# Minimum optical phonon frequency and maximum zone-centre phonon frequency without LO shift of crystals that contain oxygen

I ran SevenNet-l3i5 calculations in SevenNet for 16 crystals that contain oxygen. The table gives their minimum optical phonon frequency and maximum zone-centre phonon frequency without LO shift.

```
crystal,structure,min. optical phonon at Γ (cm⁻¹),"max. phonon at Γ, no LO shift (cm⁻¹)"
TiAl2PbO6,I-42m,-269.2,757.7
Na2TaNbO6,P4/mmm,-152.8,847.9
ScTiO3,R-3c,-228.4,523.8
ZrTiSn2O6,P4mm,-91.2,780.4
LaNb2InO7,I-4m2,-52.2,805.0
ScInO3,cubic perovskite,-214.1,619.0
BaHfAl2O6,I-42m,-207.7,672.3
CsLuSn2O6,I-42m,-179.6,637.9
In2O,Pn-3m,-101.4,234.1
Ba2ZrPbO6,I4/m,12.0,704.8
Nb2Ag2Se3O3,R3,-30.8,602.4
Zn4SiGeO8,P3m1,-31.5,866.9
Rb6ScAlO6,Cm,32.8,667.9
MnFeBi2O6,R3,-194.1,479.0
La2ZnO4,Cmce,-57.7,598.2
HfTiO4,I-4m2,-125.6,645.6
```

Knowing the maximum zone-centre phonon frequency without LO shift of a crystal here tells you little about its minimum optical phonon frequency. With 672.3 cm⁻¹ and 667.9 cm⁻¹, BaHfAl2O6 and Rb6ScAlO6 are close in maximum zone-centre phonon frequency without LO shift. In minimum optical phonon frequency they are not, at -207.7 cm⁻¹ against 32.8 cm⁻¹. For maximum zone-centre phonon frequency without LO shift, Zn4SiGeO8 is at the top with 866.9 cm⁻¹. In2O is at the bottom with 234.1 cm⁻¹.

In the phonon table, a negative frequency stands for an imaginary one. An imaginary frequency means that the structure is not stable in this form.